A survey of density of states near the Fermi level and maximum atomic spin moment in films with (0001) faces that contain cobalt

The 16 films with (0001) faces that contain cobalt in the table below are compared by their density of states near the Fermi level and maximum atomic spin moment. Every entry is a calculated value, obtained with PBE as implemented in FLEUR. The geometries were not optimised in these calculations but taken from an earlier relaxation with PBEsol.

| crystal | crystal structure | film | DOS within 0.2 eV of the Fermi level (states/eV per atom) | max. spin moment of an atom (μB) |
|---|---|---|---|---|
| Co3Ru(0001) | P6_3/mmc | 8.0 Å | 1.82 | 1.38 |
| GaCo3(0001) | P6_3/mmc | 8.1 Å | 1.20 | 1.58 |
| CoCu(0001) | – | 8 Å, Cu at the surface | 0.53 | 1.61 |
| CoRu(0001) | – | 9 Å, Co at the surface | 1.32 | 1.63 |
| Co3Cu2(0001) | – | 10 Å, Cu at the surface | 0.80 | 1.67 |
| Co3Ni2(0001) | – | 10 Å, Ni at the surface | 1.18 | 1.73 |
| Co(0001) | hcp | 11.9 Å | 0.83 | 1.76 |
| CoPd(0001) | – | 8 Å, Pd at the surface | 1.00 | 1.76 |
| Co2Cu5(0001) | – | 14 Å, Co at the surface | 0.73 | 1.77 |
| Co3Pd2(0001) | – | 10 Å, Pd at the surface | 1.06 | 1.81 |
| Co2Rh3(0001) | – | 11 Å, Co at the surface | 1.62 | 1.98 |
| FeCoIr(0001) | – | 12 Å, Ir at the surface | 1.30 | 2.10 |
| FeCo2(0001) | P-3m1 | 12.1 Å | 1.27 | 2.37 |
| FeCo(0001) | – | 8 Å, Fe at the surface | 1.21 | 2.43 |
| FeCoPd(0001) | – | 12 Å, Pd at the surface | 0.85 | 2.65 |
| FeCoPt(0001) | – | 12 Å, Pt at the surface | 0.76 | 2.66 |

No consistent connection between density of states near the Fermi level and maximum atomic spin moment can be read from these values. The highest density of states near the Fermi level in the table belongs to Co3Ru(0001) (1.82 states/eV per atom), the lowest to CoCu(0001) (0.53 states/eV per atom). Although their densities of states near the Fermi level are almost equal (1.20 states/eV per atom for GaCo3(0001), 1.21 states/eV per atom for FeCo(0001)), the two differ markedly in maximum atomic spin moment, at 1.58 μB and 2.43 μB. Averaged over the 3 crystals that contain copper, the density of states near the Fermi level is 0.69 states/eV per atom. For the remainder, the average is 1.19 states/eV per atom.